Results for point defects in crystals that contain fluorine: maximum gap near the Fermi level and change in volume per atom

Each row gives the calculated maximum gap near the Fermi level and change in volume per atom for one of 14 point defects in crystals that contain fluorine. The calculations used PBEsol, run in VASP.

```
crystal	crystal structure	defect	max. gap near the Fermi level (eV)	change in volume (%)
BaSr3F8	Pm-3m	La-doped, cell of 24 atoms	6.159	0.711
NaF	rock salt	Ba-doped, cell of 32 atoms	5.733	10.462
CsHF2	I4/mcm	Cl-doped, cell of 32 atoms	5.688	3.841
KBe2BO3F2	R32	Ra-doped, cell of 36 atoms	5.631	4.480
LiF	wurtzite	S-doped, cell of 36 atoms	4.746	4.915
BaClF	P4/nmm	S-doped, cell of 24 atoms	3.840	0.495
PbF2	R-3m	O-doped, −3% biaxial strain in the (111) plane, cell of 24 atoms	3.415	-0.709
KBiF6	P4_2/mcm	Sb-doped, cell of 32 atoms	3.041	-1.178
K9Te3H2F	P-3m1	Sb-doped, cell of 30 atoms	2.281	0.744
Mg3Br4F2	I4/mmm	Se-doped, cell of 36 atoms	2.085	-0.097
CsCdF3	cubic perovskite	Cu-doped, cell of 40 atoms	2.006	-2.426
Cs2PtF6	P-3m1	25% Sr	1.777	-3.241
MnF2	P4_2/mnm	Cu-doped, cell of 24 atoms	1.759	-2.177
SrZnNF	P4/nmm	12.5% La	1.319	0.478
```

A larger change in volume per atom generally goes with a larger maximum gap near the Fermi level. The trend does not hold for S-doped LiF against La-doped BaSr3F8. Although S-doped LiF has a larger change in volume per atom, 4.915 % compared with 0.711 %, its maximum gap near the Fermi level of 4.746 eV is smaller than the 6.159 eV of La-doped BaSr3F8.